**Computed mean nearest-neighbour distance, surface energy and band gap: films with (11-20) faces**

Using VASP with PBE, we computed mean nearest-neighbour distance, surface energy and band gap for 15 films with (11-20) faces. The values follow.

| crystal | crystal structure | film | mean nearest-neighbour distance (Å) | surface energy (J/m²) | band gap (eV) |
|---|---|---|---|---|---|
| Ga3SbAsP(11-20) | P3m1 | 4.1 Å | 2.4136 | 0.4 | 1.429 |
| Sb(11-20) | R-3m | 13.1 Å | 2.8825 | 0.4 | 0.000 |
| MgPb(11-20) | R-3m | 8.9 Å | 3.1138 | 0.5 | 0.000 |
| Y2Te2O(11-20) | P-6m2 | 4.0 Å | 2.6048 | 0.5 | 0.728 |
| InAg3(11-20) | P-6m2 | 7.7 Å | 2.8598 | 0.5 | 0.000 |
| KSbO3(11-20) | R-3 | 8.2 Å | 2.1111 | 0.6 | 2.148 |
| Al3Ga2As5(11-20) | R3m | 8.1 Å | 2.4627 | 0.6 | 1.104 |
| Al4GaAs5(11-20) | R3m | 8.1 Å | 2.4600 | 0.7 | 1.134 |
| Al5As4P(11-20) | R3m | 6.0 Å | 2.4313 | 0.8 | 0.349 |
| LuYO3(11-20) | P-3m1 | 3.6 Å | 2.0940 | 1.2 | 2.698 |
| ScAlN2(11-20) | R3m | 8.2 Å | 1.9217 | 1.4 | 1.816 |
| Cu(11-20) | hcp | 5.1 Å | 2.4796 | 1.5 | 0.000 |
| TiSiC2(11-20) | P6_3mc | 8.0 Å | 1.8883 | 1.8 | 0.906 |
| GaAlN2(11-20) | R-3m | 5.9 Å | 1.9321 | 2.1 | 0.000 |
| VN(11-20) | P6_3/mmc | 5.5 Å | 1.9243 | 2.7 | 0.000 |

Broadly, a crystal with a larger mean nearest-neighbour distance has a lower surface energy. One case against the tendency is Cu(11-20) versus KSbO3(11-20): mean nearest-neighbour distance 2.4796 Å against 2.1111 Å, but surface energy 1.5 J/m² against 0.6 J/m², so the surface energy of Cu(11-20) is higher. In a further exception, the mean nearest-neighbour distance of Al3Ga2As5(11-20) is larger than that of Ga3SbAsP(11-20), 2.4627 Å against 2.4136 Å, while its surface energy is higher, 0.6 J/m² against 0.4 J/m². Although ScAlN2(11-20) and VN(11-20) nearly match in mean nearest-neighbour distance (1.9217 Å against 1.9243 Å), their surface energies are clearly apart, 1.4 J/m² against 2.7 J/m².